Using SIESTA 5.4.2, the volume per atom and formation energy of 12 crystals that contain rhenium were calculated with optB88-vdW. The results are tabulated below. The mean atomic mass was obtained from the formula, not from the calculations.

| crystal | structure | mean atomic mass (u) | volume per atom (Å³) | formation energy (eV/atom) |
|---|---|---|---|---|
| ReWMoO9 | P3m1 | 50.83 | 13.9 | -2.1486 |
| Re2MoO9 | P-3m1 | 51.03 | 13.7 | -1.9993 |
| ReTcO6 | P4/mmm | 47.40 | 13.5 | -1.7840 |
| PtReS4 | P2/m | 84.92 | 18.7 | -0.4572 |
| ScTaV2Re2 | Imm2 | 116.70 | 16.1 | -0.3101 |
| ReWTe2S2 | P3m1 | 114.89 | 22.0 | -0.3015 |
| ReSnSe4 | P2/m | 103.47 | 24.5 | -0.1900 |
| PtReSe4 | P2/m | 116.20 | 21.9 | -0.1041 |
| ZnNi2Re | Pmmm | 92.24 | 12.4 | -0.0653 |
| Re2W2Te7Se | Pm | 142.69 | 26.3 | 0.0218 |
| PtReTe4 | P2/m | 148.62 | 27.1 | 0.0803 |
| ReSnTe4 | P2/m | 135.89 | 29.9 | 0.0829 |

In general, the volume per atom is larger where the mean atomic mass is higher. Not all crystals follow this pattern. For ScTaV2Re2, the mean atomic mass is 116.70 u and thus higher than the 103.47 u of ReSnSe4, while the volume per atom of ScTaV2Re2 (16.1 Å³) is smaller than that of ReSnSe4 (24.5 Å³).